**Films that contain oxygen, electron affinity and minimum direct gap**

For 6 films that contain oxygen, we calculated the electron affinity and minimum direct gap with PBE0@PBE, using GPAW. The results are collected in the following table. The atomic positions and cell shapes were relaxed with PBE first.

| crystal | crystal structure | film | electron affinity (eV) | minimum direct gap (eV) |
|---|---|---|---|---|
| SiO2(100) | rutile | 12.7 Å | 3.072 | 7.275 |
| HfO2(100) | Pca2_1 | 10.5 Å | 2.009 | 6.669 |
| In2O3(0001) | R-3c | 7.4 Å | 4.620 | 3.557 |
| ZrGeO4(001) | I4_1/a | 10.7 Å | 2.884 | 6.387 |
| GaInO3(0001) | R-3 | 9.5 Å | 4.062 | 3.936 |
| YClO(100) | P4/nmm | 7.8 Å | 1.066 | 6.866 |

Crystals with a larger electron affinity mostly have a smaller minimum direct gap. An exception: SiO2(100) has an electron affinity of 3.072 eV and HfO2(100) one of 2.009 eV, so the electron affinity of SiO2(100) is larger. Even so, the minimum direct gap of SiO2(100) (7.275 eV) is larger than that of HfO2(100) (6.669 eV). The electron affinity is largest for In2O3(0001) (4.620 eV) and smallest for YClO(100) (1.066 eV).